**Table of lattice parameter a and minimum optical phonon frequency for crystals of space group P3m1 that contain sulfur**

Listed here are 14 crystals of space group P3m1 that contain sulfur with their lattice parameter a and minimum optical phonon frequency, all calculated with PBE using the unnamed plane-wave code.

| crystal | a (Å) | min. optical phonon at Γ (cm⁻¹) |
|---|---|---|
| Cd3Hg3Se5S | 4.37 | 17 |
| Hg3TeS2 | 4.39 | 18 |
| ZnHg2SeS2 | 4.15 | 23 |
| Cd2Hg2SeS3 | 4.26 | 23 |
| Cd3HgSeS3 | 4.25 | 25 |
| Mg3Cd3Se5S | 4.29 | 25 |
| Zn2CdHgS4 | 4.01 | 29 |
| Cd3TeS2 | 4.35 | 29 |
| CdHgSeS | 4.31 | 30 |
| Cd4SeS3 | 4.24 | 31 |
| Zn3CdS4 | 3.92 | 43 |
| Zn3TeS2 | 4.03 | 46 |
| ZnCuS2 | 3.76 | 51 |
| GaCuS2 | 3.80 | 61 |

The values of minimum optical phonon frequency span the interval between Cd3Hg3Se5S, with 17 cm⁻¹, and GaCuS2, with 61 cm⁻¹. Where the minimum optical phonon frequency is higher, the lattice parameter a is generally smaller. Compare CdHgSeS with ZnHg2SeS2: the minimum optical phonon frequency is 30 cm⁻¹ for CdHgSeS and 23 cm⁻¹ for ZnHg2SeS2, so higher for CdHgSeS, whereas the lattice parameter a of CdHgSeS, 4.31 Å, is larger than that of ZnHg2SeS2, 4.15 Å. The minimum optical phonon frequency drops with every step down the group, as the series Zn3TeS2 46 cm⁻¹, Cd3TeS2 29 cm⁻¹, Hg3TeS2 18 cm⁻¹ shows. The mean minimum optical phonon frequency is 24 cm⁻¹ for the 7 crystals that contain mercury and 41 cm⁻¹ for the remainder.